## Electron affinity, band gap and ionisation energy of films that contain oxygen

The electron affinity, band gap and ionisation energy of 16 films that contain oxygen were calculated with r2SCAN, using VASP 6.6.1, and are collected in the table. Before these calculations, all structures were relaxed with PBE.

\begin{tabular}{lrrrrr}
\hline
crystal & crystal structure & film & electron affinity (eV) & band gap (eV) & ionisation energy (eV) \\
\hline
GeSnO4(010) & P2\_1/c & 9.4 Å & 6.442 & 1.997 & 8.44 \\
Ge6As2N4O3(110) & – & 9 Å, As at the surface & 5.108 & 0.528 & 5.64 \\
GeO2(0001) & P3\_121 & 11.5 Å & 4.862 & 3.920 & 8.78 \\
Ga2O3(100) & C2/m & 18.2 Å & 4.790 & 2.604 & 7.39 \\
Hf2SeO3(100) & – & 10 Å, Se at the surface & 4.758 & 1.241 & 6.00 \\
HfSiO4(110) & F-43m & 11.7 Å & 4.473 & 1.154 & 5.63 \\
NaNO2(010) & Imm2 & 8.2 Å & 4.375 & 2.146 & 6.52 \\
TiO2(010) & Pnma & 9.4 Å & 4.341 & 3.341 & 7.68 \\
BaFe2P2O8(100) & P-1 & 12.1 Å & 4.094 & 0.347 & 4.44 \\
SiGeO4(001) & P2\_1/c & 4.7 Å & 3.769 & 4.756 & 8.53 \\
ZrO2(100) & Pca2\_1 & 13.3 Å & 3.485 & 4.051 & 7.54 \\
NaAgO(110) & half-Heusler & 6.0 Å & 3.309 & 0.621 & 3.93 \\
MgZnO2(11-20) & R3m & 4.9 Å & 3.242 & 2.485 & 5.73 \\
Li2ZrO3(010) & C2/c & 4.5 Å & 2.728 & 2.198 & 4.93 \\
Lu2O3(0001) & P-3m1 & 5.8 Å & 2.703 & 4.264 & 6.97 \\
YClO(100) & P4/nmm & 9.8 Å & 1.343 & 4.880 & 6.22 \\
\hline
\end{tabular}

- For the majority of entries, a higher ionisation energy is accompanied by a larger band gap.
- The tendency does not hold for GeSnO4(010) relative to YClO(100): with 8.44 eV against 6.22 eV, GeSnO4(010) has the higher ionisation energy, but its band gap of 1.997 eV is smaller than that of YClO(100), 4.880 eV.
- Likewise, Hf2SeO3(100) has a higher ionisation energy than Li2ZrO3(010) (6.00 eV and 4.93 eV, respectively), while the band gap of Hf2SeO3(100) (1.241 eV) is smaller than that of Li2ZrO3(010) (2.198 eV).